## Maximum atomic spin moment and maximum gap near the Fermi level for point defects in crystals that contain sulfur

Calculated values of maximum atomic spin moment and maximum gap near the Fermi level follow for 6 point defects in crystals that contain sulfur. Method: LDA. Program: VASP. The structures had been relaxed beforehand with PBE+D3(BJ).

```
crystal    crystal structure                                                                 defect  max. spin moment of an atom (μB)  max. gap near the Fermi level (eV)
ZrS2               CdI2 type  S vacancy, −4.5% biaxial strain in the (0001) plane, cell of 26 atoms                             0.000                                0.51
PtSnSe2S2                 Pm                                           Pt vacancy, cell of 23 atoms                             0.000                                0.32
Hf4TiS10                C2/m                              S vacancy (site 2 of 5), cell of 29 atoms                             0.000                                0.57
BeGeS3                   R3m                                              B-doped, cell of 35 atoms                             0.138                                0.53
BiSCl                   Pnma                                     S-on-Cl antisite, cell of 24 atoms                             0.361                                1.30
SnS2               CdI2 type    N-doped, +1.6% biaxial strain in the (0001) plane, cell of 27 atoms                             0.450                                0.64
```

The tendency is for the maximum atomic spin moment to be larger in crystals whose maximum gap near the Fermi level is larger. The S vacancy in Hf4TiS10 and B-doped BeGeS3 are an exception. The maximum gap near the Fermi level of the S vacancy in Hf4TiS10, 0.57 eV, exceeds that of B-doped BeGeS3, 0.53 eV, yet the maximum atomic spin moment of the S vacancy in Hf4TiS10 is smaller: 0.000 μB against 0.138 μB.